Below are Fermi velocity, formation energy and volume per atom of 6 crystals of four elements. We calculated them with the unnamed plane-wave code at the PBEsol level. The mean atomic mass follows directly from each formula.

```
crystal,mean Fermi velocity (×10⁵ m/s),mean atomic mass (u),formation energy (eV/atom),volume per atom (Å³)
CdGeCO (P3m1),3.224,53.3,0.417,15.03
TiCuRhW (P4mm),2.705,99.5,-0.150,14.12
MnAlNiIr (Pmmm),4.163,83.2,-0.418,12.74
TaMoCS (P3m1),5.204,80.2,-0.477,12.58
TaMoCN (R3m),5.664,75.7,-0.549,10.63
LiNiSO (P3m1),3.100,28.4,-0.921,11.08
```

Crystals with a higher formation energy mostly have a larger volume per atom as well. TaMoCN breaks the pattern when set beside LiNiSO. Its formation energy is higher (-0.549 eV/atom against -0.921 eV/atom). Its volume per atom, however, is smaller (10.63 Å³ against 11.08 Å³). CdGeCO has the highest formation energy here (0.417 eV/atom). LiNiSO has the lowest (-0.921 eV/atom).